This table holds calculated volume per atom, elastic constant C33, Poisson's ratio and transverse speed of sound for 9 crystals that contain arsenic, obtained with PET-OMat-S in UPET.

| crystal | structure | volume per atom (Å³) | C33 (GPa) | Poisson's ratio | transverse speed of sound (km/s) |
|---|---|---|---|---|---|
| Cd2AsCl | P3m1 | 31.23 | 23.13 | 0.348 | 1.3 |
| Mg2AsI | R3m | 33.13 | 15.50 | 0.311 | 1.6 |
| In2CdSiAs4 | I-42m | 27.21 | 75.21 | 0.278 | 2.3 |
| LaZn2AlAs | P4/nmm | 20.74 | 106.55 | 0.350 | 1.9 |
| Mg6Sb3As | R-3m | 28.16 | 84.06 | 0.270 | 2.5 |
| SrZrPd2As2 | R3m | 22.52 | 89.28 | 0.353 | 1.9 |
| CuRhSbAs | P3m1 | 18.23 | 171.74 | 0.415 | 1.5 |
| In4Sb2AsP | R3m | 32.21 | 81.59 | 0.294 | 2.0 |
| LiBeAs | P4/nmm | 14.48 | 103.80 | 0.221 | 3.4 |

Crystals with a higher Poisson's ratio mostly had a lower transverse speed of sound. This did not hold for SrZrPd2As2 and Cd2AsCl. SrZrPd2As2 had a higher Poisson's ratio (0.353, against 0.348 for Cd2AsCl), and yet its transverse speed of sound was higher: 1.9 km/s against 1.3 km/s.